**Point defects in crystals that contain tin: defect formation energy and maximum atomic spin moment**

Below are defect formation energy and maximum atomic spin moment of 9 point defects in crystals that contain tin. None of the values is measured. They were computed in GPAW 26.7.0 with PBE+D3(BJ).

```
crystal     crystal structure                                                                  defect  defect formation energy (eV)  max. spin moment of an atom (μB)
ZrSn4S10                P-3m1                                       Sn interstitial, cell of 46 atoms                         0.650                              0.00
TaSnSe4                 P-3m1                                       Cu interstitial, cell of 25 atoms                         0.489                              0.00
Ti2Sn2SeS7               P3m1                              Ti vacancy (next to 6 S), cell of 35 atoms                         5.424                              0.00
HfSnSe3S                 P3m1                       Sn-on-Se antisite (site 2 of 3), cell of 24 atoms                         2.590                              0.01
TiSnSe4                  P3m1                                       Sn interstitial, cell of 25 atoms                         0.337                              0.06
SnPb2I4Br2               P3m1                               I vacancy (site 2 of 4), cell of 35 atoms                         2.728                              0.09
SnS2                CdI2 type  Sn vacancy, −2.4% biaxial strain in the (0001) plane, cell of 26 atoms                         4.530                              0.26
TiSnS4                  P-3m1                              S vacancy (next to 3 Ti), cell of 23 atoms                         2.615                              0.43
TiSnSeS3                 P3m1                               S vacancy (site 1 of 3), cell of 23 atoms                         2.485                              0.43
```

The Sn-on-Se antisite in HfSnSe3S and the S vacancy in TiSnS4 match closely in defect formation energy (2.590 eV, 2.615 eV). They part clearly in maximum atomic spin moment (0.01 μB, 0.43 μB). The defect formation energy and the maximum atomic spin moment show no clear relation in this table. The 4 crystals that contain titanium have a mean maximum atomic spin moment of 0.23 μB. The others average 0.07 μB.

Defects are treated as neutral. The reference for exchanged atoms is the pure elements.